The table below gives the density of states near the Fermi level and mean nearest-neighbour distance for 6 films that contain platinum, all of them calculated with BLYP in SIESTA 5.4.2.

```json
[
  {"crystal": "CoNiPt(0001)", "crystal structure": "–", "film": "12 Å, Pt at the surface", "DOS within 0.2 eV of the Fermi level (states/eV per atom)": 1.194, "mean nearest-neighbour distance (Å)": 2.45},
  {"crystal": "Co2Pt5Mo3(100)", "crystal structure": "–", "film": "11 Å, Co at the surface", "DOS within 0.2 eV of the Fermi level (states/eV per atom)": 1.150, "mean nearest-neighbour distance (Å)": 2.67},
  {"crystal": "Ti2Pt5Mo3(100)", "crystal structure": "–", "film": "11 Å, Ti at the surface", "DOS within 0.2 eV of the Fermi level (states/eV per atom)": 1.111, "mean nearest-neighbour distance (Å)": 2.74},
  {"crystal": "PtMo(100)", "crystal structure": "–", "film": "11 Å, Mo at the surface", "DOS within 0.2 eV of the Fermi level (states/eV per atom)": 1.006, "mean nearest-neighbour distance (Å)": 2.72},
  {"crystal": "Pt5Re2Mo3(100)", "crystal structure": "–", "film": "11 Å, Re at the surface", "DOS within 0.2 eV of the Fermi level (states/eV per atom)": 0.895, "mean nearest-neighbour distance (Å)": 2.69},
  {"crystal": "Ca2ZnPt(010)", "crystal structure": "Amm2", "film": "6.3 Å", "DOS within 0.2 eV of the Fermi level (states/eV per atom)": 0.438, "mean nearest-neighbour distance (Å)": 2.80}
]
```

I observe a general tendency for the mean nearest-neighbour distance to be smaller in crystals whose density of states near the Fermi level is higher, with some exceptions. An exception is Ti2Pt5Mo3(100): its density of states near the Fermi level of 1.111 states/eV per atom is higher than that of Pt5Re2Mo3(100) (0.895 states/eV per atom), but its mean nearest-neighbour distance is larger, 2.74 Å compared with 2.69 Å. The calculated density of states near the Fermi level is lowest for Ca2ZnPt(010), with 0.438 states/eV per atom, and highest for CoNiPt(0001), with 1.194 states/eV per atom.